**Results for crystals of space group P2_12_12: maximum zone-centre phonon frequency without LO shift, band gap, electronic permittivity and volume per atom**

Listed below are the maximum zone-centre phonon frequency without LO shift, band gap, electronic permittivity and volume per atom of 6 crystals of space group P2_12_12, as calculated with PBEsol using VASP 6.6.1. Band gaps from PBEsol tend to be smaller than measured band gaps.

<table>
<tr><th>crystal</th><th>max. phonon at Γ, no LO shift (cm⁻¹)</th><th>band gap (eV)</th><th>electronic relative permittivity</th><th>volume per atom (Å³)</th></tr>
<tr><td>HfTiO4</td><td>792</td><td>2.7</td><td>6.10</td><td>11.10</td></tr>
<tr><td>SnSiO4</td><td>794</td><td>2.5</td><td>4.15</td><td>9.74</td></tr>
<tr><td>ZrSiO4</td><td>801</td><td>3.1</td><td>4.72</td><td>10.01</td></tr>
<tr><td>NbAlO4</td><td>821</td><td>2.3</td><td>5.52</td><td>10.14</td></tr>
<tr><td>SiGeO4</td><td>840</td><td>3.3</td><td>3.97</td><td>8.46</td></tr>
<tr><td>NaAgH2O2</td><td>3460</td><td>1.4</td><td>4.09</td><td>10.65</td></tr>
</table>

The largest volume per atom in the table is found for HfTiO4, at 11.10 Å³, and the smallest for SiGeO4, at 8.46 Å³. Where the volume per atom is larger, the electronic permittivity is mostly higher too. One deviation from the trend is found when NaAgH2O2 is compared with ZrSiO4: with a larger volume per atom (10.65 Å³ against 10.01 Å³), NaAgH2O2 nevertheless has an electronic permittivity that is lower (4.09 against 4.72). Averaged over the 3 crystals that contain silicon, the volume per atom is 9.40 Å³. For the other crystals, the average is 10.63 Å³.